Table of crystals that contain yttrium: densities of states near the Fermi level

Calculated densities of states near the Fermi level are given for 11 crystals that contain yttrium. The calculations were done with LDA in VASP 6.6.1. Relaxation of the structures was done beforehand, with PBE. The mean atomic mass is not a result of the calculations. It follows from the formula.

| crystal | structure | mean atomic mass (u) | DOS within 0.2 eV of the Fermi level (states/eV per atom) |
|---|---|---|---|
| YAlGe | Cmcm | 62.84 | 0.278 |
| LaYNi2O6 | P4/mmm | 44.12 | 0.282 |
| LaYNi2S6 | P4/mmm | 53.76 | 0.566 |
| LaYNi2Se6 | P4/mmm | 81.90 | 0.595 |
| YNiCu | Imma | 70.38 | 0.708 |
| Y3Ti3Al2C2 | P4mm | 48.83 | 0.711 |
| Y4MgScIr2 | R-3m | 101.17 | 0.890 |
| Y4MgScOs2 | R-3m | 100.67 | 0.952 |
| YCoCu | Imma | 70.46 | 0.965 |
| YNb | Cm | 90.91 | 1.356 |
| YScPb | I4/mmm | 113.69 | 1.390 |

On the whole, the density of states near the Fermi level is higher in crystals whose mean atomic mass is higher. The trend is not without exceptions. Against this tendency, the density of states near the Fermi level of YAlGe (0.278 states/eV per atom) is lower than that of Y3Ti3Al2C2 (0.711 states/eV per atom), although YAlGe has a higher mean atomic mass (62.84 u against 48.83 u). A steady rise in density of states near the Fermi level is seen down the group: LaYNi2O6 0.282 states/eV per atom, LaYNi2S6 0.566 states/eV per atom, LaYNi2Se6 0.595 states/eV per atom. Only one element is changed.